Calculation of density and mean nearest-neighbour distance for crystals that contain gallium

The density and mean nearest-neighbour distance of 11 crystals that contain gallium have been calculated with PBEsol, using VASP. The results are collected in the following table.

```json
[
  {"crystal": "Ga3Cd5", "structure": "R-3m", "density (g/cm³)": 8.00, "mean nearest-neighbour distance (Å)": 2.9606},
  {"crystal": "GaAgTe2", "structure": "P-4m2", "density (g/cm³)": 6.01, "mean nearest-neighbour distance (Å)": 2.6761},
  {"crystal": "Ga4InSb5", "structure": "Cm", "density (g/cm³)": 5.58, "mean nearest-neighbour distance (Å)": 2.6587},
  {"crystal": "GaCuSe2", "structure": "P3m1", "density (g/cm³)": 5.55, "mean nearest-neighbour distance (Å)": 2.3721},
  {"crystal": "Ga2In2SbAs3", "structure": "Pm", "density (g/cm³)": 5.53, "mean nearest-neighbour distance (Å)": 2.5204},
  {"crystal": "Ga2CdSe4", "structure": "I-42m", "density (g/cm³)": 5.38, "mean nearest-neighbour distance (Å)": 2.4645},
  {"crystal": "Ga6SbAs5", "structure": "P3m1", "density (g/cm³)": 5.34, "mean nearest-neighbour distance (Å)": 2.4707},
  {"crystal": "AlGa2In3As6", "structure": "P1", "density (g/cm³)": 5.24, "mean nearest-neighbour distance (Å)": 2.4953},
  {"crystal": "Ga2HgS4", "structure": "Aem2", "density (g/cm³)": 5.02, "mean nearest-neighbour distance (Å)": 2.3013},
  {"crystal": "Y3Al2GaN6", "structure": "P3m1", "density (g/cm³)": 4.62, "mean nearest-neighbour distance (Å)": 2.0057},
  {"crystal": "Sc2GaBN4", "structure": "P3m1", "density (g/cm³)": 4.06, "mean nearest-neighbour distance (Å)": 1.8346}
]
```

For Ga3Cd5 a density of 8.00 g/cm³ was obtained, the highest in the set, and for Sc2GaBN4 one of 4.06 g/cm³, the lowest. Crystals with a larger mean nearest-neighbour distance tend to have a higher density as well. An exception is found in AlGa2In3As6 and GaCuSe2: the mean nearest-neighbour distance of AlGa2In3As6 is larger (2.4953 Å against 2.3721 Å), yet its density is lower (5.24 g/cm³ against 5.55 g/cm³).